We calculate the density, lattice parameter c and volume per atom of 9 crystals of space group I4_1/a that contain oxygen with r2SCAN in GPAW 26.7.0, and the table below gives the results.

| crystal | density (g/cm³) | c (Å) | volume per atom (Å³) |
|---|---|---|---|
| HfGeO4 | 8.42 | 10.515 | 10.35 |
| CaWO4 | 6.13 | 11.352 | 13.00 |
| AgReO4 | 7.14 | 11.584 | 13.88 |
| NaReO4 | 5.50 | 11.585 | 13.74 |
| BiVO4 | 7.05 | 11.628 | 12.72 |
| SrWO4 | 6.32 | 11.945 | 14.68 |
| WPbO4 | 8.39 | 12.014 | 15.00 |
| BaWO4 | 6.30 | 12.720 | 16.92 |
| BaMoO4 | 4.89 | 12.801 | 16.82 |

We see lattice parameter c and volume per atom move together in most rows: a crystal with a larger lattice parameter c usually has a larger volume per atom. BiVO4 and AgReO4 go against this tendency: BiVO4 has the larger lattice parameter c (11.628 Å against 11.584 Å), yet its volume per atom is smaller, 12.72 Å³ against 13.88 Å³.